We calculated the elastic constant C11, elastic constant C44, elastic constant C13 and density of 10 crystals that contain cadmium with MACE-MPA-0, using MACE 0.3.16, and collected the results in the table.

| crystal | C11 (GPa) | C44 (GPa) | C13 (GPa) | density (g/cm³) |
|---|---|---|---|---|
| MgZnCd2Se4 (I-4) | 57 | 24 | 38 | 4.7 |
| CdS (wurtzite) | 71 | 13 | 35 | 4.6 |
| TiCd2GeO6 (R3) | 264 | 29 | 83 | 6.1 |
| AlCdCuHgSe4 (I-4) | 64 | 26 | 42 | 5.7 |
| MgMnCdO3 (P3m1) | 116 | 19 | 73 | 4.6 |
| MgAlGa3CdO8 (R3m) | 272 | 58 | 92 | 5.4 |
| Mn3CdSe4 (P3m1) | 64 | 12 | 30 | 4.5 |
| MgCd4O5 (I-4) | 120 | 37 | 89 | 5.8 |
| ZnCd5Se4S2 (R3) | 66 | 13 | 29 | 5.0 |
| Mg2Cd2SeS3 (P3m1) | 72 | 14 | 33 | 3.6 |

TiCd2GeO6 has the highest density, 6.1 g/cm³, and Mg2Cd2SeS3 the lowest, 3.6 g/cm³. In most cases a crystal with a higher elastic constant C44 than another also has a higher density. An exception is MgMnCdO3: its elastic constant C44 is higher than that of ZnCd5Se4S2 (19 GPa against 13 GPa), yet its density is lower (4.6 g/cm³ against 5.0 g/cm³). Mean density: 4.4 g/cm³ for the 3 crystals that contain sulfur, 5.3 g/cm³ for all others.